Calculated band gaps of crystals of space group Fmm2

The following values are calculated, not measured: band gaps for 6 crystals of space group Fmm2, obtained with WC in Quantum ESPRESSO. The crystal structures had been relaxed with PBE before these calculations. Unlike the other columns, the mean atomic mass is taken from the formula rather than from any calculation.

```
crystal      band gap (eV)  mean atomic mass (u)
K2Au2I3F3              0.3                 90.98
Rb2HfI3Cl3             2.3                 92.94
K2Au2I3Cl3             0.5                 95.92
K2Au2I3Br3             0.5                109.25
Cs2Au2Br5Cl            0.8                109.47
Nb2W4Mo                0.0                145.30
```

At the upper end of the band gap values is Rb2HfI3Cl3 with 2.3 eV. At the lower end is Nb2W4Mo with 0.0 eV. I see no clear relation between the band gap and the mean atomic mass in this table. A mean band gap of 1.2 eV is found for the 3 crystals that contain chlorine, compared with 0.3 eV for the remainder.